### Crystals with the half-Heusler structure: density, lattice parameter a and elastic constant C11

Using PBEsol in VASP, I worked out the density, lattice parameter a and elastic constant C11 for 9 crystals with the half-Heusler structure, and these calculated values make up the table below.

| crystal | density (g/cm³) | a (Å) | C11 (GPa) |
|---|---|---|---|
| TiFeTe | 7.8 | 5.81 | 300 |
| NbRhSi | 7.5 | 5.84 | 283 |
| NbRuBi | 11.1 | 6.23 | 254 |
| ZrRuTe | 8.7 | 6.25 | 249 |
| HfRuSi | 9.6 | 5.97 | 223 |
| VWSi | 8.7 | 5.85 | 168 |
| KAlSi | 2.1 | 6.66 | 93 |
| LiCdAs | 5.3 | 6.24 | 90 |
| HfAgSn | 9.4 | 6.59 | 70 |

NbRuBi comes out with the highest density in the table, 11.1 g/cm³, whilst KAlSi has the lowest density, 2.1 g/cm³. In this table there is no clear relationship between the density and the elastic constant C11. If the table is split into the 3 crystals that contain ruthenium and the remainder, the mean density is 9.8 g/cm³ for the first group and 6.8 g/cm³ for the second.